Crystals that contain chlorine: calculated elastic constant C33, Young's modulus and transverse speed of sound

This table collects MACE-MPA-0 results for the elastic constant C33, Young's modulus and transverse speed of sound of 16 crystals that contain chlorine. I performed the calculations with MACE 0.3.16.

| crystal | structure | C33 (GPa) | Young's modulus (GPa) | transverse speed of sound (km/s) |
|---|---|---|---|---|
| CsRbICl | P4mm | 6.33 | 10.2 | 1.1 |
| CsRbCl2O6 | R3m | 9.97 | 16.9 | 1.5 |
| MgCl2 | I-42d | 11.86 | 8.9 | 1.5 |
| Cs4TlCl5 | I4 | 20.55 | 14.4 | 1.2 |
| Mg2PCl | R3m | 37.41 | 23.6 | 2.1 |
| K2BrCl | P4/mmm | 44.28 | 19.9 | 1.7 |
| KSr2AsCl2 | P-6m2 | 44.34 | 28.7 | 1.9 |
| Cs2Sr2Br3Cl3 | P-4m2 | 45.43 | 23.5 | 1.7 |
| Cs2NaLaCl6 | P4/mmm | 49.97 | 22.3 | 1.7 |
| La3BiCl4O4 | I4mm | 53.75 | 63.7 | 2.0 |
| Ca2ZnCl2O2 | I4/mmm | 58.13 | 75.6 | 2.9 |
| ZnSnCl6 | R-3 | 58.20 | 31.2 | 2.0 |
| Li6NCl3 | P-3m1 | 68.50 | 56.6 | 3.5 |
| LiGaNiCl6 | P-31c | 82.12 | 52.6 | 2.5 |
| Li6BrClO2 | P4/mmm | 97.62 | 97.0 | 4.0 |
| CaCdAsCl | P-6m2 | 101.61 | 35.1 | 1.8 |

A higher elastic constant C33 mostly goes along with a higher Young's modulus in this set. An exception: CaCdAsCl has a higher elastic constant C33 than Ca2ZnCl2O2 (101.61 GPa against 58.13 GPa), yet its Young's modulus of 35.1 GPa is lower than the 75.6 GPa of Ca2ZnCl2O2.

I find a mean elastic constant C33 of 82.75 GPa for the 3 crystals that contain lithium, and of 41.68 GPa for all others. In terms of elastic constant C33, CaCdAsCl (101.61 GPa) and CsRbICl (6.33 GPa) mark the two ends of the set.